# Computed minimum direct gap, mean nearest-neighbour distance and surface energy of films with (010) faces

This table gives the minimum direct gap, mean nearest-neighbour distance and surface energy of 11 films with (010) faces. Every value was computed with PBE using the unnamed plane-wave code.

\begin{tabular}{lrrrrr}
\hline
crystal & crystal structure & film & minimum direct gap (eV) & mean nearest-neighbour distance (Å) & surface energy (J/m²) \\
\hline
Si2N2O(010) & Cmc2\_1 & 8.3 Å & 3.0 & 1.654 & 2.0 \\
ScTaO4(010) & C2/c & 5.4 Å & 3.7 & 1.905 & 1.0 \\
Li2PdO2(010) & Immm & 3.8 Å & 1.6 & 1.936 & 0.6 \\
GaIn3N4(010) & Cm & 3.5 Å & 1.4 & 1.964 & 1.0 \\
ZrGeO4(010) & Cmmm & 10.1 Å & 0.7 & 1.964 & 1.1 \\
Mg2ZnHgO4(010) & Amm2 & 12.0 Å & 0.6 & 1.991 & 0.7 \\
ScAlGaN3(010) & C2/c & 9.3 Å & 1.7 & 2.039 & 1.7 \\
Al2Ga2InAs2P3(010) & Cm & 8.0 Å & 1.5 & 2.400 & 0.7 \\
Ga3As2P(010) & Imm2 & 12.0 Å & 1.1 & 2.412 & 0.6 \\
AlGaInAs3(010) & Imm2 & 8.3 Å & 1.1 & 2.503 & 0.5 \\
Cd5Te4Se(010) & R3m & 9.3 Å & 1.3 & 2.761 & 0.2 \\
\hline
\end{tabular}

Across the table, surface energy mostly falls as mean nearest-neighbour distance increases, so a larger mean nearest-neighbour distance tends to mean a lower surface energy. Consider ScAlGaN3(010) and Li2PdO2(010). Although the mean nearest-neighbour distance of ScAlGaN3(010) is larger (2.039 Å against 1.936 Å), its surface energy is higher: 1.7 J/m² against 0.6 J/m². Si2N2O(010) has the highest surface energy in the table, at 2.0 J/m², and Cd5Te4Se(010) the lowest, at 0.2 J/m².